The table lists the maximum atomic spin moment, gap between filled and empty levels and defect formation energy of 9 point defects in crystals that contain titanium. All values were calculated with PBE in VASP.

\begin{tabular}{lrrrrr}
\hline
crystal & crystal structure & defect & max. spin moment of an atom (μB) & gap between filled and empty levels (eV) & defect formation energy (eV) \\
\hline
Ti2MnNiO6 & R3 & Mn-on-Ni antisite, cell of 40 atoms & 4.26 & 0.373 & -1.645 \\
TiSiO4 & P-6m2 & Si vacancy, cell of 35 atoms & 0.81 & 0.000 & 16.154 \\
KLaTi2O6 & Amm2 & Ti vacancy, cell of 29 atoms & 0.62 & 0.000 & 14.206 \\
Li2TiWO6 & R3 & Li-on-Ti antisite, cell of 40 atoms & 0.60 & 0.297 & 9.673 \\
BaSr2Ti2SnO9 & P3m1 & Ti vacancy (site 2 of 2), cell of 29 atoms & 0.55 & 0.000 & 14.428 \\
Ba2TiO4 & I4/mmm & Ti vacancy, cell of 34 atoms & 0.49 & 0.000 & 13.332 \\
BaTiO3 & Cmm2 & Ti vacancy, +2.4\% biaxial strain in the (110) plane, cell of 29 atoms & 0.45 & 0.000 & 13.400 \\
HfTiO4 & P-42\_1m & F interstitial, cell of 25 atoms & 0.39 & 0.943 & -0.033 \\
HfTiSi2O8 & Cmmm & F interstitial, cell of 25 atoms & 0.32 & 0.194 & 1.331 \\
\hline
\end{tabular}

Among these crystals, the defect formation energy of the Si vacancy in TiSiO4 is highest, at 16.154 eV. The defect formation energy of the Mn-on-Ni antisite in Ti2MnNiO6 is lowest, at −1.645 eV. Sorting by gap between filled and empty levels roughly reverses the order by defect formation energy. Crystals with a larger gap between filled and empty levels mostly have a lower defect formation energy. One exception is the Li-on-Ti antisite in Li2TiWO6. It has a larger gap between filled and empty levels than the F interstitial in HfTiSi2O8 (0.297 eV against 0.194 eV), but its defect formation energy is higher (9.673 eV against 1.331 eV). 3 crystals in the table contain barium. Their mean defect formation energy is 13.720 eV, against 6.614 eV for the rest.

Defect energies refer to neutral defects. Any atom added or removed comes from or goes to its pure element.